Using UPET with PET-OMat-S, the mean nearest-neighbour distance and formation energy were calculated for 9 crystals of space group R-3m, and the results are gathered in the table.

```
crystal   mean nearest-neighbour distance (Å)  formation energy (eV/atom)
TiNb                                     2.94                      0.1582
Cu3Ru                                    2.57                      0.1553
PtIr                                     2.76                      0.0786
Ni2Cu3                                   2.51                      0.0044
Co3NiSi8                                 2.31                     −0.4394
La2Al3Ru                                 2.96                     −0.4557
Mg2Ni3P                                  2.43                     −0.4951
TiCrN2                                   2.08                     −1.1147
HfNb3N4                                  2.23                     −1.1483
```

There is a general trend for the mean nearest-neighbour distance to be larger where the formation energy is higher. Cu3Ru does not fit this tendency: its formation energy is higher than that of La2Al3Ru (0.1553 eV/atom against −0.4557 eV/atom), yet its mean nearest-neighbour distance is smaller (2.57 Å against 2.96 Å).